**Point defects in crystals that contain tellurium compared by change in volume per atom and distance to the site's neighbours**

For 9 point defects in crystals that contain tellurium, the change in volume per atom and distance to the site's neighbours were computed with rev-vdW-DF2, using VASP 6.6.1. The results are given in the table.

\begin{tabular}{lrrrr}
\hline
crystal & crystal structure & defect & change in volume (\%) & mean distance to neighbours (Å) \\
\hline
Mo4TeSe3S4 & Pm & 25\% Nb & 0.90 & 2.485 \\
Ge2BiSbTe5 & R3m & 25\% Cu & -1.56 & 2.533 \\
W4TeSe4S3 & P3m1 & As-doped, cell of 36 atoms & -0.27 & 2.549 \\
Ga2In2Te3S & P3m1 & 12.5\% Mg & -1.14 & 2.601 \\
W3MoTe4Se4 & Pm & 25\% Br & -2.39 & 2.620 \\
Ge2SnTe2Se & P3m1 & P-doped, cell of 24 atoms & -2.01 & 2.755 \\
WMoTe3S & P-3m1 & Sb-doped, cell of 36 atoms & -0.45 & 2.780 \\
MoTe2 & P6\_3/mmc & 25\% Sb & -3.57 & 2.791 \\
HfPtTeSe3 & Pm & 8.33\% I & 2.03 & 2.826 \\
\hline
\end{tabular}

Knowing the distance to the site's neighbours of a crystal in this table tells you little about its change in volume per atom. Compare Sb-doped WMoTe3S and MoTe2 with 25% Sb. Their distances to the site's neighbours are almost equal, 2.780 Å and 2.791 Å, while the change in volume per atom is -0.45 % for Sb-doped WMoTe3S and -3.57 % for MoTe2 with 25% Sb.